We start with 16 crystals of four elements. Their elastic constant C33, elastic constant C13, Poisson's ratio and volume per atom were calculated with LDA in the unnamed code, and the table shows the results.

```
crystal,C33 (GPa),C13 (GPa),Poisson's ratio,volume per atom (Å³)
ScGaIn2O6 (R3),257.5,131.12,0.33,11.305
YScAl2O6 (R3),267.5,123.57,0.29,10.232
Sc2CdSnO6 (P-6m2),149.5,109.91,0.40,12.639
BaBiAsO6 (P312),114.7,57.40,0.32,14.921
Ti2Pt2SiGe (P-4m2),245.5,151.57,0.33,16.573
Cs2RbTaO8 (I-42m),58.7,21.11,0.35,16.648
Cs2TaNbO6 (P4/mmm),399.3,102.58,0.23,13.422
AlGa2InO6 (R3),329.1,126.64,0.30,9.757
Ba2TiRuO6 (P4/mmm),384.1,126.13,0.26,12.109
ScAlGa2O6 (R3),348.8,139.83,0.31,9.593
Rb2TaNbO6 (P4/mmm),448.1,89.47,0.24,12.722
LaNbSi2O8 (I-4m2),457.4,131.67,0.34,11.502
ScAl2GaO6 (R3),364.8,133.30,0.29,9.287
YSc2AlO6 (R3),264.5,126.14,0.31,11.068
Cd6TeSe3S2 (P3m1),91.2,42.42,0.38,26.886
Zn2Cd2Te3Se (R3m),90.3,34.66,0.33,28.553
```

At one end of the range is Sc2CdSnO6, whose Poisson's ratio is highest in the table at 0.40, and at the other end is Cs2TaNbO6, whose Poisson's ratio is lowest, at 0.23. As a rule, though not without exceptions, the crystals whose Poisson's ratio is higher have a lower elastic constant C33. LaNbSi2O8 and YScAl2O6 are an example that does not fit. Although the Poisson's ratio of LaNbSi2O8 is higher (0.34, versus 0.29 for YScAl2O6), its elastic constant C33 is higher (457.4 GPa, versus 267.5 GPa). It helps to split the table in two. Of the crystals, 3 contain cadmium, and their mean Poisson's ratio is 0.37, whereas the other crystals have a mean of 0.30.

Volumes calculated with LDA tend to be slightly smaller than measured ones. As a result, the densities come out slightly too high.